For 16 crystals that contain lithium, the table gives the volumes per atom as calculated with PBE+U. The calculations were run in VASP. The mean atomic mass is given by the formula alone, so it is not a calculated result.

| crystal | structure | mean atomic mass (u) | volume per atom (Å³) |
|---|---|---|---|
| LiZrFeO4 | Imma | 31.14 | 12.08 |
| LiCo11O17 | R3m | 31.97 | 11.31 |
| NaLiNi2F7 | C2/m | 25.48 | 12.30 |
| NaLi2Cu3Cl6 | P31m | 36.68 | 21.78 |
| LiVBiO4 | Imma | 47.27 | 14.12 |
| Li2Ti3MnO8 | R-3m | 24.32 | 11.24 |
| Li2AlFeO4 | Pc | 20.09 | 10.95 |
| Li4V3GaO8 | C2/m | 23.64 | 9.40 |
| Li3NbFe4O8 | C2/m | 29.07 | 10.21 |
| LiMg6CrO8 | P4/mmm | 20.80 | 9.39 |
| Na3LiFe4O8 | C2/m | 26.71 | 10.66 |
| Li4Mn3Cu2F18 | C2 | 24.50 | 11.70 |
| Li3MnNi2O6 | C2/m | 24.09 | 8.87 |
| LiV5Cu6O12 | C2 | 34.79 | 10.58 |
| Li2Eu3Ni6 | Im-3m | 74.72 | 16.68 |
| LiV2AgF8 | Cmcm | 30.72 | 11.44 |

The smallest volume per atom belongs to Li3MnNi2O6, at 8.87 Å³. The largest belongs to NaLi2Cu3Cl6, at 21.78 Å³. On the whole, the mean atomic mass tends to be higher where the volume per atom is larger.

This does not hold for NaLiNi2F7 and LiV5Cu6O12. Although NaLiNi2F7 has a larger volume per atom, 12.30 Å³ against 10.58 Å³, its mean atomic mass of 25.48 u is lower than the 34.79 u of LiV5Cu6O12. If you separate the 11 crystals that contain oxygen from the others, the mean volume per atom comes to 10.80 Å³ for them and 14.78 Å³ for the rest.